The table below lists the shear modulus and Poisson's ratio of 12 crystals that contain silicon, all calculated with MACE-MPA-0 in MACE 0.3.16.

| crystal | shear modulus (GPa) | Poisson's ratio |
|---|---|---|
| HfSi2 (Cmcm) | 112 | 0.206 |
| Ta2WSi6 (C222) | 175 | 0.239 |
| SnSiO4 (Pmmm) | 112 | 0.274 |
| Ti6SiGe2 (P-62m) | 80 | 0.275 |
| ZrHfSiB (P4/mmm) | 74 | 0.279 |
| MgCdSi4Sn2O12 (C2) | 43 | 0.304 |
| InFe2Co4Si (R-3m) | 80 | 0.316 |
| Ti3PtSi4 (Amm2) | 49 | 0.325 |
| NbPdSi (P-62m) | 76 | 0.326 |
| Zr2Ni2SiGe3 (Pm) | 45 | 0.333 |
| HfSi5N8 (Pm) | 75 | 0.337 |
| YRe2SiB (Cmcm) | 60 | 0.343 |

The Poisson's ratio and the shear modulus pull in opposite directions. A higher Poisson's ratio usually means a lower shear modulus. An exception to this trend shows up with HfSi5N8 and MgCdSi4Sn2O12. Although HfSi5N8 has the higher Poisson's ratio of the two (0.337 against 0.304), its shear modulus is higher, at 75 GPa against 43 GPa.